**Data for crystals that contain platinum: density of states near the Fermi level and Fermi velocity**

This table contains calculated density of states near the Fermi level and Fermi velocity for 15 crystals that contain platinum. Method: PBEsol. Code: FLEUR MaX-R8.1. Before the calculations reported here, each structure was relaxed using PBE. Mean atomic mass: computed from the formula, independent of the calculations.

| crystal | DOS within 0.2 eV of the Fermi level (states/eV per atom) | mean atomic mass (u) | mean Fermi velocity (×10⁵ m/s) |
|---|---|---|---|
| Pt3Sn (Cu3Au type) | 0.301 | 176.0 | 3.0 |
| PtGe (zinc blende) | 0.439 | 133.9 | 9.1 |
| ZnGa2Pt (P-3m1) | 0.461 | 100.0 | 8.3 |
| PdPtPbSb (P3m1) | 0.480 | 157.6 | 7.4 |
| NiPtSi (I-4m2) | 0.515 | 94.0 | 5.5 |
| GdZnHgPt (F-43m) | 0.570 | 154.6 | 6.9 |
| FePt2 (I4/mmm) | 0.722 | 148.7 | 5.1 |
| FeCoNiPt (Pmmm) | 0.758 | 92.1 | 3.6 |
| CoPtTe2 (P-3m1) | 0.763 | 127.3 | 4.0 |
| AuPt (P4/mmm) | 0.841 | 196.0 | 4.7 |
| Fe2CoPt (P2/m) | 1.041 | 91.4 | 2.7 |
| NiPtRu2 (P3m1) | 1.321 | 114.0 | 3.2 |
| Ni2PdPt (P4mm) | 1.478 | 104.7 | 2.6 |
| NiPt (WC type) | 1.808 | 126.9 | 2.4 |
| Pd2Pt (Immm) | 2.080 | 136.0 | 2.8 |

No crystal in the table exceeds Pd2Pt in density of states near the Fermi level (2.080 states/eV per atom), and none falls below Pt3Sn (0.301 states/eV per atom). Crystals with a higher density of states near the Fermi level tend to have a lower Fermi velocity. Counter to this, GdZnHgPt combines a higher density of states near the Fermi level than Pt3Sn (0.570 states/eV per atom against 0.301 states/eV per atom) with a higher Fermi velocity (6.9 ×10⁵ m/s against 3.0 ×10⁵ m/s). Within the table, the 3 crystals that contain palladium show a mean density of states near the Fermi level of 1.346 states/eV per atom, compared with 0.795 states/eV per atom for those that do not.